# Density and minimum optical phonon frequency of crystals that contain fluorine

The table lists the density and minimum optical phonon frequency of 10 crystals that contain fluorine, calculated with SevenNet-l3i5 in SevenNet 0.13.0.

```
crystal                    density (g/cm³)  min. optical phonon at Γ (cm⁻¹)
CaMgF4 (Cmmm)                         2.82                             63.3
Sr2SbF (P4/mmm)                       4.40                             55.9
Cs2NaBiF6 (Fm-3m)                     5.02                             38.1
Cs4PtRuF12 (P-3m1)                    4.86                             28.1
CsRbClF (P4mm)                        3.18                             18.2
Cu2NF (P-4m2)                         5.53                            -70.7
K2AuF4 (C2/m)                         4.49                            -85.4
TlSnF3 (cubic perovskite)             6.01                           -111.8
CrCoF4 (Cmmm)                         4.10                           -114.4
KNa2TlF6 (Fm-3m)                      3.33                           -118.9
```

Knowing the minimum optical phonon frequency of a crystal in this table says little about its density. A negative entry in the phonon table should be read as an imaginary frequency. Such a frequency means that this form of the structure is not stable.